## Calculated density and mean nearest-neighbour distance of crystals of space group R-3m that contain selenium

Table 1 lists the density and mean nearest-neighbour distance of 8 crystals of space group R-3m that contain selenium, calculated at the SevenNet-0 level with SevenNet. The column of mean atomic masses follows from the composition alone and required no calculation.

| crystal | mean atomic mass (u) | density (g/cm³) | mean nearest-neighbour distance (Å) |
|---|---|---|---|
| Pb4Se3S | 137.2 | 7.8 | 3.0744 |
| Pb2SeS | 131.4 | 7.6 | 3.0387 |
| Eu2SeS | 103.7 | 6.4 | 2.9834 |
| HfSnSe4 | 102.2 | 6.8 | 2.8060 |
| Cd2SeS | 84.0 | 6.3 | 2.7999 |
| CuBiSe2 | 107.6 | 7.8 | 2.7756 |
| Eu2SeO | 99.7 | 7.4 | 2.7432 |
| TiSn3Se8 | 86.3 | 5.3 | 2.6527 |

Crystals with a higher density tend to have a higher mean atomic mass as well. Exceptions do occur. Eu2SeO has a higher density than Eu2SeS (7.4 g/cm³ against 6.4 g/cm³), yet its mean atomic mass is lower (99.7 u against 103.7 u). In the comparison between Eu2SeS and Eu2SeO, the heavier atoms of Eu2SeS are more than offset by the room they take up: 27.088 Å³ per atom against 22.316 Å³. Density being mean atomic mass divided by volume per atom, Eu2SeS is the less dense crystal.